Calculated bulk modulus, lattice parameter a and shear modulus are given here for 10 crystals of space group I4/mmm that contain oxygen. The method is PBEsol, and the program is GPAW.

```
crystal  bulk modulus (GPa)   a (Å)  shear modulus (GPa)
Ti2N2O               180.11  3.7603                42.57
Hf2N2O               168.60  3.9834                42.51
Zr2N2O               155.69  3.9832                39.27
Ba2HfO4              121.69  4.1575                63.08
Ba2ZrO4              117.63  4.1697                60.13
Ba2TiO4              116.40  3.9927                59.53
Bi2SeO2               87.75  3.8710                34.97
Ca4P2O                66.26  4.4612                46.57
Ca4As2O               61.48  4.5110                43.60
Ca4Bi2O               49.21  4.7039                31.47
```

The bulk modulus and the lattice parameter a tend to move in opposite directions in this table. Compare Ba2HfO4 with Bi2SeO2. The bulk modulus of Ba2HfO4 is higher: 121.69 GPa against 87.75 GPa. The lattice parameter a of Ba2HfO4 is larger: 4.1575 Å against 3.8710 Å.